The table lists the density of states near the Fermi level, degree of spin polarisation near the Fermi level and maximum atomic spin moment of 6 crystals that contain iron, calculated with rSCAN in GPAW. The calculations use geometries relaxed earlier with rev-vdW-DF2.

| crystal | structure | DOS within 0.2 eV of the Fermi level (states/eV per atom) | degree of spin polarisation (%) | max. spin moment of an atom (μB) |
|---|---|---|---|---|
| FeCl2 | CdI2 type | 0.7 | 100.0 | 3.52 |
| FeBr2 | CdI2 type | 0.8 | 100.0 | 3.48 |
| FeI2 | CdI2 type | 0.9 | 100.0 | 3.41 |
| FeTe | rock salt | 1.9 | 79.9 | 2.99 |
| FeTe | P4/nmm | 0.6 | 29.8 | 2.55 |
| FeTe | NiAs type | 0.9 | 42.5 | 2.37 |

Splitting the table, the 3 crystals that contain tellurium give a mean degree of spin polarisation near the Fermi level of 50.7 % and the others a mean of 100.0 %. In general, a larger maximum atomic spin moment goes with a higher degree of spin polarisation near the Fermi level in this table. Compare FeTe (P4/nmm) and FeTe (NiAs type): the maximum atomic spin moment is 2.55 μB for FeTe (P4/nmm) and 2.37 μB for FeTe (NiAs type), so FeTe (P4/nmm) has the larger maximum atomic spin moment. Its degree of spin polarisation near the Fermi level is nevertheless lower, at 29.8 % against 42.5 %.